# Computed density of states near the Fermi level, Fermi velocity and formation energy of crystals of space group R-3m

Calculations with LDA in CP2K gave the density of states near the Fermi level, Fermi velocity and formation energy for 7 crystals of space group R-3m, which are tabulated below.

```
crystal,DOS within 0.2 eV of the Fermi level (states/eV per atom),mean Fermi velocity (×10⁵ m/s),formation energy (eV/atom)
AlCo,0.914,3.37,-0.2531
ZnSnTe2,0.322,8.27,-0.1909
AgSn,0.317,13.08,0.0956
Ga2PN,0.279,8.81,0.0044
AgSbSe2,0.186,5.52,-0.1617
TiSnN2,0.165,2.73,-0.7719
ZrTiC2,0.150,5.51,-0.8787
```

The highest formation energy in the table was found for AgSn, at 0.0956 eV/atom, and the lowest for ZrTiC2, at -0.8787 eV/atom. Crystals with a higher Fermi velocity mostly showed a higher formation energy as well. Against this tendency, the Fermi velocity of ZnSnTe2 (8.27 ×10⁵ m/s) exceeded that of AgSbSe2 (5.52 ×10⁵ m/s), while the formation energy of ZnSnTe2, at -0.1909 eV/atom, was lower than that of AgSbSe2, at -0.1617 eV/atom. The crystals AgSbSe2 and ZrTiC2 had nearly the same Fermi velocity (5.52 ×10⁵ m/s and 5.51 ×10⁵ m/s) but clearly different values of formation energy (-0.1617 eV/atom and -0.8787 eV/atom).